### Computed effective electron mass and band gap for crystals of three elements

We calculated the effective electron mass and band gap of 12 crystals of three elements with r2SCAN, using the unnamed code, and collected the results in the table. The crystal structures were relaxed beforehand with another method, rVV10. The mean atomic mass column needs no calculation of the crystal. The formula fixes it.

| crystal | structure | electron mass (mₑ) | band gap (eV) | mean atomic mass (u) |
|---|---|---|---|---|
| AlB3N4 | Amm2 | 0.936 | 3.0 | 14 |
| Pb4SO3 | Pm | 0.777 | 1.7 | 114 |
| GeSnS2 | Pmc2_1 | 0.334 | 1.3 | 64 |
| Ge2BrN | Pmn2_1 | 0.472 | 1.1 | 60 |
| Pb2SO | Pmc2_1 | 0.404 | 1.1 | 116 |
| Hf3Se2S4 | P-3m1 | 0.653 | 1.0 | 91 |
| CdSn3O4 | P4mm | 1.016 | 0.7 | 67 |
| Mo2SeS3 | P3m1 | 0.658 | 0.7 | 61 |
| AlB3As4 | Amm2 | 0.320 | 0.6 | 45 |
| AlB3P4 | Amm2 | 0.317 | 0.6 | 23 |
| In2Ge2O5 | P-3m1 | 0.201 | 0.5 | 51 |
| CdSn5S6 | Cmm2 | 0.236 | 0.4 | 75 |

Among these crystals, In2Ge2O5 has the smallest effective electron mass (0.201 mₑ) and CdSn3O4 the largest (1.016 mₑ). Compare the band gap and effective electron mass columns: a larger band gap tends to go with a larger effective electron mass. CdSn3O4 and GeSnS2 break the rule: GeSnS2 has a larger band gap (1.3 eV against 0.7 eV) and still a smaller effective electron mass (0.334 mₑ against 1.016 mₑ). Likewise, Pb2SO has a larger band gap than Mo2SeS3 (1.1 eV and 0.7 eV), while its effective electron mass is smaller (0.404 mₑ and 0.658 mₑ). The 3 crystals that contain germanium have a mean effective electron mass of 0.336 mₑ, the others one of 0.591 mₑ.